Crystals of space group Imma that contain tungsten and their longitudinal speed of sound, transverse speed of sound and volume per atom

Here we look at 6 crystals of space group Imma that contain tungsten. For each one, PET-OMat-S calculations in UPET gave the longitudinal speed of sound, transverse speed of sound and volume per atom shown in the table.

\begin{tabular}{lrrr}
\hline
crystal & longitudinal speed of sound (km/s) & transverse speed of sound (km/s) & volume per atom (Å³) \\
\hline
CoIrW & 5.15 & 2.77 & 13.8 \\
TiVW & 4.83 & 2.09 & 16.1 \\
ScVW & 4.30 & 1.81 & 17.7 \\
HfVW & 4.24 & 1.93 & 17.3 \\
WSnS4 & 3.55 & 2.15 & 23.7 \\
PdWS4 & 3.28 & 1.66 & 20.4 \\
\hline
\end{tabular}

Where the longitudinal speed of sound is higher, the volume per atom is usually smaller. Not every pair follows this. For ScVW and HfVW the longitudinal speed of sound is 4.30 km/s and 4.24 km/s, and the volume per atom is 17.7 Å³ and 17.3 Å³, so ScVW has the higher longitudinal speed of sound but the larger volume per atom.